Electron affinity, ionisation energy and minimum direct gap of films that contain germanium

The table below lists the electron affinity, ionisation energy and minimum direct gap of 14 films that contain germanium, calculated with r2SCAN in the unnamed plane-wave code. The structures used were not relaxed with the present method but had been relaxed earlier with PBE.

```
crystal              crystal structure                     film  electron affinity (eV)  ionisation energy (eV)  minimum direct gap (eV)
Ge3Sn(11-20)                       R3m         12.7 Å, H-capped                     4.0                     4.5                    0.467
GeSn(110)                  zinc blende          6.6 Å, H-capped                     3.7                     4.8                    1.249
K2Au2GeSe4(010)                      –  10 Å, Se at the surface                     3.6                     5.3                    1.815
GePb3C2(11-20)                    P3m1                    4.0 Å                     4.2                     4.8                    0.726
Si2GeC(100)                     Pmn2_1                    6.7 Å                     4.4                     5.2                    0.921
Si2GeSn(11-20)                    P3m1          6.1 Å, H-capped                     3.1                     5.2                    2.329
Ge2Sn(11-20)                     P-3m1          4.3 Å, H-capped                     3.3                     5.1                    2.063
Ag4GeCS6(010)                       Cm                    5.9 Å                     4.6                     5.6                    1.212
Si3Ge2Sn2C3(11-20)                 R3m                    7.3 Å                     4.3                     4.6                    0.317
Sc2GeTe3Se(100)                   Imm2                   11.6 Å                     4.1                     4.9                    0.944
Ge4Sn(100)                        C2/m          6.1 Å, H-capped                     3.6                     4.9                    1.338
GeO2(110)                       rutile                   15.9 Å                     6.5                     8.2                    1.765
K6Au6Ge3Te4Se8(010)                  –  10 Å, Te at the surface                     3.7                     5.3                    1.602
Ge2Sn2C(010)                        Cm                    7.9 Å                     4.3                     4.5                    0.292
```

Where a crystal has a larger minimum direct gap than another, its ionisation energy is in most cases higher as well. An exception is found for Ge2Sn(11-20) and Ag4GeCS6(010): Ge2Sn(11-20) has the larger minimum direct gap of the two (2.063 eV against 1.212 eV), yet its ionisation energy is lower (5.1 eV against 5.6 eV). In terms of minimum direct gap, Si2GeSn(11-20) comes out on top with 2.329 eV, and Ge2Sn2C(010) at the bottom with 0.292 eV.